### Computed mean nearest-neighbour distance, Debye temperature and shear modulus for crystals of space group C2/c

We tabulate the mean nearest-neighbour distance, Debye temperature and shear modulus for 14 crystals of space group C2/c. Every entry was calculated. The method is SevenNet-l3i5, and the program is SevenNet.

```
crystal    mean nearest-neighbour distance (Å)  elastic Debye temperature (K)  shear modulus (GPa)
Fe5B2                                     2.06                            522                 82.5
Co5B2                                     2.02                            502                 80.6
Mn5B2                                     2.08                            503                 74.8
NiP2                                      2.20                            445                 48.3
Ga2Ge2O7                                  1.78                            453                 48.2
MgZnGe2O6                                 1.82                            413                 38.0
CaCdSi2O6                                 1.76                            403                 31.6
PdP2                                      2.27                            294                 28.0
YTaS4                                     2.44                            281                 27.8
GdNbS4                                    2.45                            277                 25.6
Sr3Si2P4                                  2.52                            315                 25.2
Sr3Si2Sb4                                 2.80                            182                 14.0
CsAlS2                                    2.63                            151                  6.0
CsGaS2                                    2.66                            131                  5.4
```

Of all crystals here, Fe5B2 has the highest Debye temperature. Its value is 522 K. The lowest Debye temperature is that of CsGaS2, at 131 K. The shear modulus mostly grows with the Debye temperature. A few crystals may break this pattern.

An exception: Sr3Si2P4 has a Debye temperature of 315 K, above the 281 K of YTaS4. Its shear modulus, 25.2 GPa, is lower than the 27.8 GPa of YTaS4. 3 crystals contain boron. Their mean Debye temperature is 509 K. The mean for the others is 304 K.